### Calculated refractive index at 589 nm and extinction coefficient at 589 nm of crystals of space group Cm

Using VASP with r2SCAN, I calculated the refractive index at 589 nm and extinction coefficient at 589 nm of 8 crystals of space group Cm, and these are the values. Only the mean atomic mass is not a calculated quantity here, since it follows from the formula.

| crystal | refractive index at 589 nm | mean atomic mass (u) | extinction coefficient at 589 nm |
|---|---|---|---|
| Cu2HgGeTe3S | 3.1 | 102 | 1.2 |
| Cu2HgGeTeS3 | 3.2 | 78 | 1.1 |
| Ag4TeSeS4 | 2.8 | 77 | 1.7 |
| BaSrBi2O6 | 1.6 | 74 | 0.6 |
| Cu2GeS3 | 2.9 | 49 | 0.8 |
| BaSrAs2O6 | 2.5 | 47 | 0.0 |
| CaNbVO6 | 2.4 | 31 | 0.0 |
| YScC3N6 | 2.4 | 23 | 0.0 |

For the 3 crystals that contain tellurium, the extinction coefficient at 589 nm averages 1.3, while the others average 0.3. Broadly, the mean atomic mass rises with the extinction coefficient at 589 nm across the table, though not in every case. This does not hold for Ag4TeSeS4 and Cu2HgGeTe3S. With 1.7 against 1.2, Ag4TeSeS4 has the higher extinction coefficient at 589 nm, yet its mean atomic mass is lower: 77 u against 102 u.